# Computed effective hole mass and mean nearest-neighbour distance for a set of crystals that contain germanium

Using VASP 6.6.1 at the LDA level, the effective hole mass and mean nearest-neighbour distance were computed for 12 crystals that contain germanium, and the table below reports them.

| crystal | structure | hole mass (mₑ) | mean nearest-neighbour distance (Å) |
|---|---|---|---|
| Ge3N4 | P6_3/m | 5.3 | 1.8245 |
| Hf4TiSi2GeO16 | P-4m2 | 3.4 | 1.7578 |
| CaGeO3 | Pnma | 1.9 | 1.9696 |
| SiGeSn6O16 | Pmmm | 1.4 | 1.9218 |
| SiGeS4 | I4_1/a | 0.9 | 2.1571 |
| GeS2 | P3_221 | 0.8 | 2.2237 |
| Ge5SnN8 | R-3m | 0.8 | 1.9308 |
| Hf3GeSn4N8 | Pm | 0.6 | 2.0152 |
| HfGe5N8 | R-3m | 0.5 | 1.9289 |
| TaAlGe2O6 | Fm-3m | 0.4 | 2.0268 |
| RbKGe2O3 | R-3m | 0.2 | 2.1424 |
| Ge2SnTe2Se | P3m1 | 0.1 | 2.8308 |

- Looking at the effective hole mass column, Ge3N4 stands at the top with 5.3 mₑ, whereas Ge2SnTe2Se, at 0.1 mₑ, has the smallest effective hole mass of the table.
- Comparing the columns shows that a smaller effective hole mass mostly accompanies a larger mean nearest-neighbour distance, even if the pattern has exceptions.
- A counterexample appears with SiGeS4 and HfGe5N8: with 2.1571 Å against 1.9289 Å, SiGeS4 has the larger mean nearest-neighbour distance, and still its effective hole mass is larger, at 0.9 mₑ compared with 0.5 mₑ.
- The comparison of GeS2 with TaAlGe2O6 gives another exception. Although the mean nearest-neighbour distance of GeS2 is larger at 2.2237 Å, against 2.0268 Å for TaAlGe2O6, its effective hole mass of 0.8 mₑ is larger than the 0.4 mₑ found for TaAlGe2O6.